Density and volume per atom of crystals that contain gallium

For 18 crystals that contain gallium, the density and volume per atom were computed at the SevenNet-0 level in SevenNet 0.13.0 and are listed here. The column for mean atomic mass came from the formula alone, not from the calculations.

| crystal | structure | mean atomic mass (u) | density (g/cm³) | volume per atom (Å³) |
|---|---|---|---|---|
| GaInSbAs | Pmm2 | 95 | 5.3 | 29.8 |
| InGaZnO4 | Imma | 45 | 6.2 | 12.1 |
| GaN | rock salt | 42 | 7.1 | 9.8 |
| GaPt2Re | Heusler | 162 | 17.0 | 15.7 |
| Sc2Al3GaIn2O12 | R3 | 33 | 5.2 | 10.6 |
| MnGaPd2 | Heusler | 84 | 9.4 | 14.9 |
| YAl2Ga2N5 | R3m | 35 | 5.7 | 10.2 |
| Al3GaSb4 | P-43m | 80 | 4.4 | 30.2 |
| Al3GaH12 | R-3m | 10 | 1.4 | 11.8 |
| Al2GaBBi4 | P3m1 | 121 | 6.7 | 29.9 |
| Ga3Ge2BiS8 | C222 | 59 | 4.5 | 21.4 |
| MgGaInO4 | R3m | 39 | 5.4 | 12.0 |
| GaSi | I-4m2 | 49 | 4.7 | 17.4 |
| Al4GaBN6 | P3m1 | 23 | 3.8 | 10.0 |
| Ga3AlN4 | Pm | 37 | 5.3 | 11.4 |
| Al2GaBN4 | Pm | 24 | 4.1 | 9.6 |
| Ga4N3F3 | C2 | 38 | 5.7 | 11.1 |
| Ga2InSb2As | P3m1 | 95 | 5.3 | 29.9 |

The largest volume per atom in the table was found for Al3GaSb4, at 30.2 Å³. The smallest volume per atom was that of Al2GaBN4, at 9.6 Å³. As a tendency, a larger volume per atom went with a higher mean atomic mass in this table.

An exception to this was found in Al3GaH12 compared with GaN: 11.8 Å³ against 9.8 Å³ for the volume per atom, which is larger for Al3GaH12, but 10 u against 42 u for the mean atomic mass, which is lower for Al3GaH12. Averaged over the 3 crystals that contain antimony, the volume per atom was 30.0 Å³. For the remaining crystals the mean was 13.9 Å³. It was not shown by these calculations that all the crystals can be made. Some of them are only on paper.